Outward shift of the neighbours, maximum shift of a host atom and defect formation energy of point defects in crystals that contain silicon

The outward shift of the neighbours, maximum shift of a host atom and defect formation energy shown below were not measured but calculated, with PBEsol in GPAW, for 6 point defects in crystals that contain silicon.

```
crystal    crystal structure                                                                             defect  mean outward shift of neighbours (Å)  max. shift of a host atom (Å)  defect formation energy (eV)
SiGe3                 P2_1/m  Ge vacancy (site 1 of 3), +2% biaxial strain in the (001) plane, cell of 31 atoms                                  -0.3                           0.68                           2.6
Si5Sn                 P2_1/m                                         Si vacancy (site 1 of 5), cell of 23 atoms                                  -0.5                           0.78                           2.1
Si4GeC                  Imm2                         C-on-Si antisite (next to 1 Ge and 3 Si), cell of 30 atoms                                  -0.3                           0.37                           1.1
Si3Ge4Sn                Pmm2                                 Sn-on-Ge antisite (next to 4 Si), cell of 32 atoms                                   0.1                           0.13                           0.3
Si5Ge7Sn2               Imm2                                  Sn-on-Si antisite (site 1 of 3), cell of 28 atoms                                   0.2                           0.20                           0.2
SiGe2Sn                I-42d         Si-on-Ge antisite, −3% biaxial strain in the (001) plane, cell of 32 atoms                                   0.0                           0.04                           0.0
```

- If we sort the table by maximum shift of a host atom, the Si vacancy in Si5Sn comes out on top with 0.78 Å, and the Si-on-Ge antisite in SiGe2Sn sits at the bottom with 0.04 Å.
- As a rule of thumb for this table, a higher defect formation energy mostly comes with a larger maximum shift of a host atom, even if not every pair of crystals follows it.
- Not every pair follows the trend, however. The Ge vacancy in SiGe3 has a higher defect formation energy than the Si vacancy in Si5Sn, with 2.6 eV compared with 2.1 eV, but its maximum shift of a host atom of 0.68 Å is smaller than the 0.78 Å of the Si vacancy in Si5Sn.

All defects here are neutral, and their energies refer to atoms exchanged with the pure elements.